### Crystals that contain copper compared by minimum direct gaps

The table lists minimum direct gaps for 18 crystals that contain copper, calculated with PBE+U in GPAW. Geometries come from an earlier relaxation with PBE. Mean atomic masses come from the chemical formulas, not from the calculations.

```
crystal     structure  mean atomic mass (u)  minimum direct gap (eV)
Rb3K3Cu2O2      P-4m2                 53.28                    0.291
InCuO2         Pna2_1                 52.59                    0.507
Cu3AgO2          R-3m                 55.08                    0.850
InCu7O4          P2/m                 51.97                    0.984
Zr2CuSbO6      P4/mmm                 46.37                    1.103
InCuO2       P6_3/mmc                 52.59                    1.141
TaNbCu2O6          R3                 49.69                    1.151
GaInCu2O4       P-3m1                 46.95                    1.407
ScInCu2O4        P2/m                 43.86                    1.595
ScGaCu2O4        P2/m                 38.22                    1.750
AlInCu2O4       P-3m1                 41.61                    1.810
K3Cr2CuO8       P-3m1                 29.49                    1.931
TaCuO3           Cmcm                 58.50                    2.076
ScAlCu2O4        P2/m                 32.88                    2.474
AlGaCu2O4       P-3m1                 35.97                    2.604
ScAlCu2O4       P-3m1                 32.88                    2.776
AlCuO2       P6_3/mmc                 30.63                    3.239
AlCuO2           R-3m                 30.63                    3.287
```

The largest minimum direct gap belongs to AlCuO2 (R-3m), at 3.287 eV, and the smallest minimum direct gap to Rb3K3Cu2O2, at 0.291 eV. A larger minimum direct gap generally goes with a lower mean atomic mass here, though not in every case. Not every pair fits. Although the minimum direct gap of TaCuO3 is larger than that of Zr2CuSbO6 (2.076 eV, 1.103 eV), its mean atomic mass, 58.50 u, is higher than the 46.37 u of Zr2CuSbO6.